Calculated density and volume per atom for elemental crystals

For 9 elemental crystals we computed the density and volume per atom with PBEsol in the unnamed code, and the results are collected in the table.

| crystal | density (g/cm³) | volume per atom (Å³) |
|---|---|---|
| Zr (Ibam) | 6.75 | 22.4 |
| Cd (Fmmm) | 8.90 | 21.0 |
| Pd (Pm-3n) | 11.82 | 15.0 |
| Na (P-6m2) | 1.05 | 36.3 |
| Na (P-1) | 1.01 | 37.8 |
| Mg (P6_3/mmc) | 1.79 | 22.6 |
| Si (P-6m2) | 2.33 | 20.0 |
| C (Cmmm) | 3.46 | 5.8 |
| Ta (R-3m) | 16.62 | 18.1 |

The volume per atom spans the range from 5.8 Å³ for C to 37.8 Å³ for Na (P-1). Crystals with a larger volume per atom tend to have a lower density, though this is not a strict rule. An example that breaks the trend is Zr, which has a larger volume per atom than Si (22.4 Å³ and 20.0 Å³) but a density that is higher (6.75 g/cm³ and 2.33 g/cm³). It can seem odd that Zr is denser than Si while having the larger volume per atom. The explanation is the mean atomic mass, 91.22 u for Zr against 28.09 u for Si. A further exception is Cd compared with C: Cd has the larger volume per atom (21.0 Å³ against 5.8 Å³), yet its density is higher (8.90 g/cm³ against 3.46 g/cm³). Density is the mean atomic mass divided by the volume per atom. For Cd the mean mass is 112.41 u, against 12.01 u for C, and this outweighs the larger volume per atom of Cd, so Cd is the denser one.